Using VASP and PBE+D3(BJ), the formation energy, density and volume per atom were calculated for 13 crystals of space group P3m1, as listed in the table below. Unlike the other columns, the mean atomic mass is not computed but simply read off from the formula.

```
crystal      formation energy (eV/atom)  density (g/cm³)  mean atomic mass (u)  volume per atom (Å³)
Ga3B3PN5                         -0.410            4.904                 28.55                 9.667
InAuAsCl                         -0.118            6.010                105.54                29.159
NbSn2Te3Se3                      -0.299            6.727                105.56                26.058
NbReSeS3                         -0.701            6.804                 75.71                18.476
V3WTeSe7                         -0.600            7.046                 84.76                19.973
TiW3Se2S6                        -0.919            7.242                 79.14                18.147
Nb2W2Se5S3                       -0.812            7.389                 87.04                19.562
VW3Se3S5                         -0.818            7.650                 83.31                18.083
Bi2SbTe3                         -0.172            7.780                153.75                32.815
NbReTe2Se2                       -0.308            8.577                115.38                22.337
TaW3Se4S4                        -0.789            8.597                 98.05                18.938
ReSeS                            -0.241            9.209                 99.08                17.866
ReTeS                            -0.072            9.520                115.29                20.111
```

The largest volume per atom belongs to Bi2SbTe3, and the smallest to Ga3B3PN5. In general, where the volume per atom is larger, the mean atomic mass is higher too, with some exceptions. NbReSeS3 does not fit this tendency. Its volume per atom is larger than that of ReSeS (18.476 Å³ against 17.866 Å³), yet its mean atomic mass is lower (75.71 u against 99.08 u). For the 5 crystals that contain tellurium, the mean volume per atom is 24.259 Å³, while the other crystals average 18.737 Å³.